Volume per atom, maximum atomic spin moment, formation energy and band gap on the k-point mesh of crystals of four elements from calculation

Using VASP 6.6.1 with PBE+U, we calculated the volume per atom, maximum atomic spin moment, formation energy and band gap on the k-point mesh of 10 crystals of four elements, and the results are collected in the table. A gap below 0.1 eV counts as zero.

| crystal | structure | volume per atom (Å³) | max. spin moment of an atom (μB) | formation energy (eV/atom) | gap on the k-point mesh (eV) |
|---|---|---|---|---|---|
| CsRbCr2F10 | P2_1 | 17.83 | 2.02 | -2.90 | 1.8 |
| Ba3CrRhO6 | R-3c | 15.29 | 2.98 | -2.50 | 2.0 |
| Y2FeGe4O12 | P-1 | 13.92 | 3.76 | -2.60 | 2.2 |
| CrAgPdF6 | P-31c | 13.87 | 2.88 | -2.05 | 0.5 |
| EuCrBC | Pmmn | 13.50 | 6.70 | 0.17 | 0.0 |
| Na4MnCu3F12 | Im-3m | 13.27 | 4.45 | -2.43 | 0.0 |
| AlCoAgF6 | P321 | 12.79 | 2.81 | -2.71 | 2.3 |
| CaTi2Cr2O9 | Pmmn | 12.77 | 2.09 | -2.82 | 0.8 |
| LiZnCrF6 | P-31c | 11.17 | 2.91 | -2.94 | 3.9 |
| Li2Cr3OsO8 | R3m | 10.92 | 2.96 | -2.16 | 1.1 |

- Values of formation energy range from -2.94 eV/atom for LiZnCrF6 up to 0.17 eV/atom for EuCrBC.
- Sorting by band gap on the k-point mesh shows a tendency: the larger the band gap on the k-point mesh, the lower the formation energy, with some departures.
- For Ba3CrRhO6 (band gap on the k-point mesh 2.0 eV, formation energy -2.50 eV/atom) and CaTi2Cr2O9 (band gap on the k-point mesh 0.8 eV, formation energy -2.82 eV/atom), the tendency fails: the larger band gap on the k-point mesh belongs to Ba3CrRhO6, yet its formation energy is higher.